This section collects ionisation energy, minimum direct gap and electron affinity for 21 films with (11-20) faces. All values are my own PBE results from CP2K. I took the structures from an earlier relaxation at the PBEsol level.

| crystal | crystal structure | film | ionisation energy (eV) | minimum direct gap (eV) | electron affinity (eV) |
|---|---|---|---|---|---|
| Al2AsP(11-20) | P3m1 | 3.9 Å | 5.9 | 2.25 | 3.790 |
| ZrSiC2(11-20) | P6_3mc | 8.4 Å | 3.3 | 0.51 | 3.019 |
| Zn2SeS(11-20) | R3m | 5.8 Å | 5.8 | 2.25 | 3.610 |
| LiGaO2(11-20) | R-3m | 8.7 Å | 6.0 | 2.68 | 3.341 |
| Li2NbBiO6(11-20) | R-3 | 5.2 Å | 6.9 | 1.39 | 5.526 |
| Ga4C3(11-20) | R-3m | 6.7 Å | 4.1 | 0.84 | 3.240 |
| AlInAsP(11-20) | R3m | 8.2 Å | 5.5 | 1.65 | 4.121 |
| La2SeO2(11-20) | P-3m1 | 4.0 Å | 4.4 | 2.69 | 1.910 |
| La2O3(11-20) | P-3m1 | 3.9 Å | 3.9 | 3.10 | 1.192 |
| HgCdTe2(11-20) | P3m1 | 6.9 Å | 5.2 | 1.52 | 3.711 |
| TiSiC2(11-20) | P6_3mc | 6.3 Å | 4.0 | 0.96 | 3.293 |
| BaLiBi(11-20) | P-6m2 | 9.7 Å | 2.8 | 0.19 | 2.575 |
| ZnGeN2(11-20) | R3m | 6.4 Å | 5.6 | 0.80 | 4.871 |
| AlGaIn2O6(11-20) | R-3 | 10.5 Å | 6.7 | 1.45 | 5.223 |
| Cs2NaBr3(11-20) | P-3m1 | 7.1 Å | 5.3 | 3.62 | 1.676 |
| In2SbP(11-20) | R3m | 8.8 Å | 4.8 | 0.95 | 3.887 |
| Sc3InN4(11-20) | R-3m | 6.4 Å | 4.0 | 1.13 | 2.983 |
| Ga5As3P2(11-20) | R3m | 5.9 Å | 5.0 | 0.54 | 4.755 |
| Al2GaInN4(11-20) | P3m1 | 4.8 Å | 5.3 | 1.12 | 4.222 |
| AlInP2(11-20) | R3m | 6.0 Å | 5.6 | 0.60 | 4.998 |
| Ge(11-20) | R-3 | 6.2 Å, H-capped | 4.8 | 1.23 | 3.730 |

Crystals with a larger electron affinity mostly have a higher ionisation energy as well. Ga5As3P2(11-20) and LiGaO2(11-20) go against this: Ga5As3P2(11-20) has the larger electron affinity of the two (4.755 eV against 3.341 eV), yet its ionisation energy is lower (5.0 eV against 6.0 eV). Another case I noted: the electron affinity of TiSiC2(11-20) is larger than that of Cs2NaBr3(11-20) (3.293 eV and 1.676 eV), while its ionisation energy, at 4.0 eV, is lower than the 5.3 eV I obtained for Cs2NaBr3(11-20).